### The volume per atom and density of crystals of the Cu3Au type that contain aluminium

Here the calculated volume per atom and density are shown for 13 crystals of the Cu3Au type that contain aluminium. The values come from PBE calculations carried out in the unnamed code. Calculations with PBE generally give slightly larger volumes than measurements, and the densities are correspondingly slightly too low.

```
crystal,volume per atom (Å³),density (g/cm³)
AlNi3,11.3,7.44
AlCu3,12.5,7.22
AlP3,15.1,3.30
Al3Cu,15.1,3.96
Al3Pd,15.5,5.00
TiAl3,15.8,3.39
Ti3Al,16.6,4.26
ScAl3,17.3,3.02
AlAs3,19.0,5.51
Al3Cl,20.6,2.35
RbAl3,25.9,2.67
CsAl3,27.9,3.19
Rb3Al,56.8,2.07
```

Across most of the table, the crystals with a larger volume per atom are the ones with a lower density. This does not hold for AlAs3 and AlP3. Although AlAs3 has the larger volume per atom of the two (19.0 Å³ against 15.1 Å³), its density is higher, at 5.51 g/cm³ against 3.30 g/cm³. The atoms of AlAs3 take up more room than those of AlP3, yet AlAs3 is denser. The reason is the mean atomic mass, which is 62.9 u for AlAs3 and 30.0 u for AlP3. Since density is this mass divided by the volume per atom, the heavier atoms outweigh the larger volume.